Table of net spin moments per atom for crystals of four elements

The following table holds calculated values of the net spin moments per atom for 13 crystals of four elements. The calculations were done with HSE06 in the unnamed plane-wave code. The crystal structures had been relaxed with r2SCAN before these calculations were made. No calculation was needed for the mean atomic mass, since it follows from the formula.

```
crystal     structure  mean atomic mass (u)  net moment per atom (μB)
Sr2WMoO6        Fm-3m                  55.1                      0.20
CsLiCoF4       P4/mmm                  39.3                      0.00
HfRuPb2O6      P4/mmm                  79.0                      0.20
Na2CoSnO4        C2/m                  36.0                      0.38
ZrRu2Pb3O9       Cmmm                  70.6                      0.27
HfTi2TaO8          Pm                  48.6                      0.08
ScRuBi2O6      P4/mmm                  66.0                      0.11
AlFe6SnC2       Fm-3m                  50.5                      1.29
Lu2WMoO8         Immm                  63.1                      0.17
TiTaCN          P-6m2                  63.7                      0.20
CrIn2TeO8        Cmmm                  44.8                      0.17
K2TaRuO6        Fm-3m                  45.6                      0.30
TiNbV2O8         Cmmm                  30.9                      0.25
```

No clear relation between the mean atomic mass and the net spin moment per atom can be seen in this table. For the 10 crystals that contain oxygen, the mean net spin moment per atom is 0.21 μB. For the remaining ones, it is 0.50 μB.